Bulk modulus, basal-plane lattice thermal conductivity at 300 K, maximum zone-centre phonon frequency without LO shift and Young's modulus computed for crystals of three elements

Below you will find 15 crystals of three elements, each with its bulk modulus, basal-plane lattice thermal conductivity at 300 K, maximum zone-centre phonon frequency without LO shift and Young's modulus as calculated in UPET 0.3.1 with PET-OMAD-S.

| crystal | structure | bulk modulus (GPa) | basal-plane lattice thermal conductivity at 300 K (W/(m K)) | max. phonon at Γ, no LO shift (cm⁻¹) | Young's modulus (GPa) |
|---|---|---|---|---|---|
| CaCd2As2 | P-3m1 | 53.8 | 2 | 188 | 75.0 |
| CaMg2Sb2 | P-3m1 | 39.8 | 4 | 240 | 65.2 |
| BaMg2As2 | P-3m1 | 46.8 | 5 | 257 | 79.1 |
| SrZn2P2 | P-3m1 | 68.1 | 9 | 311 | 110.3 |
| MgHg2S3 | I-4m2 | 57.2 | 2 | 344 | 42.7 |
| BaLiAs | P-6m2 | 35.0 | 2 | 346 | 51.5 |
| Al2GaAs3 | I-4m2 | 66.0 | 36 | 375 | 92.6 |
| AlGa2P3 | I-4m2 | 79.8 | 46 | 437 | 111.3 |
| AlGa4P5 | I-4m2 | 79.1 | 49 | 449 | 111.6 |
| NaCoO2 | R-3m | 151.9 | 41 | 578 | 214.3 |
| GaInN2 | R3m | 148.3 | 68 | 642 | 176.6 |
| ScAgO2 | P6_3/mmc | 133.6 | 15 | 672 | 74.8 |
| AlGa2N3 | I-4m2 | 185.4 | 115 | 724 | 262.2 |
| CaWO4 | I4_1/a | 82.0 | 2 | 897 | 76.3 |
| BPO4 | I-4 | 55.4 | 49 | 1090 | 131.9 |

The basal-plane lattice thermal conductivity at 300 K and the Young's modulus mostly move together in this table, with a higher basal-plane lattice thermal conductivity at 300 K usually meaning a higher Young's modulus. An example that does not fit is CaMg2Sb2, whose basal-plane lattice thermal conductivity at 300 K of 4 W/(m K) is higher than the 2 W/(m K) of CaWO4, while its Young's modulus, at 65.2 GPa, is lower than the 76.3 GPa of CaWO4. If you separate out the 5 crystals that contain gallium, their mean basal-plane lattice thermal conductivity at 300 K is 63 W/(m K), compared with 13 W/(m K) for the rest.